Calculated minimum direct gaps of crystals of space group Imm2 that contain sulfur

For 11 crystals of space group Imm2 that contain sulfur I calculated the minimum direct gaps with r2SCAN, using VASP 6.6.1, and the following table sets out the results. The crystal structures had been relaxed beforehand with a different method, PBE. The mean atomic mass is taken from the formula, so it is not a calculated result like the rest of the table.

```
crystal    mean atomic mass (u)  minimum direct gap (eV)
Mg3Se2S                   43.82                     3.33
Mg3TeSeS                  51.92                     2.60
Ga2SeS2                   56.51                     1.02
Zn3Se2S                   64.36                     1.91
Zn5TeSe3S                 72.35                     1.47
Zn3TeSeS                  72.46                     1.49
Cd3Se2S                   87.87                     1.07
PtSnSe2S2                 89.31                     0.93
Cd3TeSeS                  95.98                     0.88
HfPtSe2S2                 99.27                     0.75
Pb3TeSeS                 143.37                     0.81
```

As a rough rule, the larger the minimum direct gap, the lower the mean atomic mass, with some exceptions. Not every pair fits. For Zn3TeSeS and Ga2SeS2 the minimum direct gap is 1.49 eV and 1.02 eV, the mean atomic mass 72.46 u and 56.51 u, so Zn3TeSeS has the higher mean atomic mass in spite of its larger minimum direct gap.